## Computed band gaps for crystals of space group P1 that contain germanium

In CP2K 2026.2, with PBE, the band gaps were calculated for 8 crystals of space group P1 that contain germanium, and the table reports the results. Relaxation of the crystal structures had been done beforehand with PBEsol. From the formula alone follows the mean atomic mass, which is therefore not a calculated quantity. These results do not show whether each crystal can be made. Some are known only on paper.

| crystal | mean atomic mass (u) | band gap (eV) |
|---|---|---|
| Al3Pd2Pt2Ge | 94.57 | 0.0 |
| Al3PdPt3Ge | 105.65 | 0.0 |
| AuPtGe5Sn3 | 111.13 | 0.0 |
| Si8Ge3Sn | 46.77 | 0.5 |
| Si8GeSn | 41.60 | 0.6 |
| ScInSiGeO7 | 33.86 | 3.4 |
| LaYSiGeO7 | 40.05 | 4.4 |
| LuScSiGeO7 | 39.33 | 4.7 |

The 3 crystals that contain oxygen have a mean band gap of 4.2 eV, the others one of 0.2 eV. Crystals with a larger band gap mostly have a lower mean atomic mass. Compare LaYSiGeO7 and ScInSiGeO7. Although the band gap of LaYSiGeO7 is larger (4.4 eV against 3.4 eV), its mean atomic mass (40.05 u) is higher than the 33.86 u of ScInSiGeO7.